### Band gap, volume per atom and Fermi velocity for crystals that contain cadmium

The table lists band gap, volume per atom and Fermi velocity for 9 crystals that contain cadmium. I calculated all values with r2SCAN in VASP.

\begin{tabular}{lrrrr}
\hline
crystal & structure & band gap (eV) & volume per atom (Å³) & mean Fermi velocity (×10⁵ m/s) \\
\hline
CdAu3 & Fm-3m & 0.0 & 18.2 & 14.59 \\
HgCdTe2 & P4/mmm & 0.0 & 28.2 & 6.33 \\
CdRuP2 & R3m & 0.0 & 20.8 & 3.74 \\
CdCoO2 & P4/mmm & 0.0 & 11.6 & 1.98 \\
CdAg & Fd-3m & 0.0 & 18.9 & 15.26 \\
InCdGe & half-Heusler & 0.0 & 25.1 & 8.69 \\
TaCd3 & Cu3Au type & 0.0 & 19.4 & 5.60 \\
YCd3 & Fm-3m & 0.0 & 22.7 & 9.02 \\
CdSnTeSe & P4/mmm & 0.0 & 27.6 & 7.42 \\
\hline
\end{tabular}

There is no obvious link between the Fermi velocity and the volume per atom in these data. Of all entries, HgCdTe2 has the largest volume per atom (28.2 Å³) and CdCoO2 the smallest (11.6 Å³).